Calculated minimum optical phonon frequency, density and maximum zone-centre phonon frequency without LO shift for crystals of space group Amm2

For 10 crystals of space group Amm2, we calculated the minimum optical phonon frequency, density and maximum zone-centre phonon frequency without LO shift with SevenNet-l3i5, using SevenNet. The results are given below.

| crystal | min. optical phonon at Γ (cm⁻¹) | density (g/cm³) | max. phonon at Γ, no LO shift (cm⁻¹) |
|---|---|---|---|
| TiNbAl4 | 158.6 | 4.27 | 343.29 |
| Ca2ZrSnO6 | -154.8 | 4.51 | 774.51 |
| GdY5 | 45.8 | 5.06 | 109.39 |
| CoNiB2 | 176.3 | 7.30 | 690.59 |
| V7WCN5 | -102.1 | 7.39 | 716.96 |
| ZrSnPb2O6 | -64.7 | 8.13 | 673.33 |
| Cu5AgSb2 | 44.6 | 8.63 | 201.48 |
| Mn3Co4Ni | 126.9 | 9.04 | 346.15 |
| CoPtB2 | -167.5 | 12.02 | 682.64 |
| TaNbW2Mo2 | 92.1 | 13.79 | 209.67 |

The density is highest for TaNbW2Mo2 (13.79 g/cm³) and lowest for TiNbAl4 (4.27 g/cm³). No systematic trend connects the maximum zone-centre phonon frequency without LO shift with the density in the table. Where the table lists a negative phonon frequency, the frequency is imaginary, and the structure is unstable in the form considered.